Results for titanium-doped crystals: distance to the site's neighbours, change in volume per atom and substitution energy

We computed the distance to the site's neighbours, change in volume per atom and substitution energy of 6 titanium-doped crystals at the SevenNet-l3i5 level in SevenNet, and the table gathers the values.

```
crystal  crystal structure                      defect  mean distance to neighbours (Å)  change in volume (%)  substitution energy (eV)
La2O3                 Ia-3  Ti-doped, cell of 40 atoms                             2.08                 -3.17                     2.138
MnB2                P6/mmm  Ti-doped, cell of 24 atoms                             2.32                  3.10                    -2.092
ScN              rock salt  Ti-doped, cell of 32 atoms                             2.18                 -1.16                     0.336
ZrV2           cubic Laves  Ti-doped, cell of 24 atoms                             3.01                 -1.37                     0.035
ZrHf2C3              P-3m1  Ti-doped, cell of 24 atoms                             2.28                 -1.77                     0.275
NbCo3             P6_3/mmc  Ti-doped, cell of 24 atoms                             2.57                 -0.56                    -0.396
```

Crystals with a higher substitution energy mostly show a smaller change in volume per atom, although not every pair need follow this. The trend does not hold for Ti-doped ScN and Ti-doped ZrV2. Although the substitution energy of Ti-doped ScN is higher (0.336 eV versus 0.035 eV), its change in volume per atom (-1.16 %) is larger than that of Ti-doped ZrV2 (-1.37 %). At the top end of the change in volume per atom values sits Ti-doped MnB2 with 3.10 %. At the bottom end is Ti-doped La2O3 with -3.17 %. The energies below are for neutral defects, where atoms are exchanged with the pure elements.